**Crystals of two elements: calculated density and volume per atom**

Below are density and volume per atom of 9 crystals of two elements. They come from PBE calculations run in VASP. Unlike the other columns, the mean atomic mass follows from the formula and was not calculated.

| crystal | structure | mean atomic mass (u) | density (g/cm³) | volume per atom (Å³) |
|---|---|---|---|---|
| Mg3Se | Cu3Au type | 38 | 2.85 | 22.1 |
| SrSi | CsCl type | 58 | 3.48 | 27.6 |
| CsSi2 | Pnnm | 63 | 2.90 | 36.1 |
| HgS2 | C2/m | 88 | 5.24 | 27.9 |
| ZnSn | CsCl type | 92 | 6.89 | 22.2 |
| Si2Sn5 | P-62m | 93 | 3.94 | 39.1 |
| MgW | Cmmm | 104 | 10.10 | 17.1 |
| CuOs | Fd-3m | 127 | 15.70 | 13.4 |
| BaTe | Imm2 | 132 | 4.94 | 44.5 |

For the density, Mg3Se marks the low end of the table and CuOs the high end. Sorting by the mean atomic mass roughly sorts the crystals by the density as well, in the same direction.

The tendency does not hold for Si2Sn5 and HgS2. Si2Sn5 has a higher mean atomic mass (93 u vs. 88 u). Its density is nonetheless lower (3.94 g/cm³ vs. 5.24 g/cm³). Density equals mean atomic mass divided by volume per atom. For Si2Sn5 the volume per atom is 39.1 Å³. For HgS2 it is 27.9 Å³. This difference makes Si2Sn5 less dense than HgS2, even with its heavier atoms. BaTe and ZnSn form one more exception. BaTe has the higher mean atomic mass of the two, 132 u against 92 u. Its density is lower all the same, 4.94 g/cm³ against 6.89 g/cm³. The lower density of BaTe compared with ZnSn comes from volume. The volume per atom is 44.5 Å³ for BaTe and 22.2 Å³ for ZnSn. This more than makes up for the heavier atoms of BaTe. For the 3 crystals that contain silicon, the mean density is 3.44 g/cm³. For the rest it is 7.62 g/cm³. The volumes here come from PBE. They are usually slightly larger than measured, so the densities are slightly low.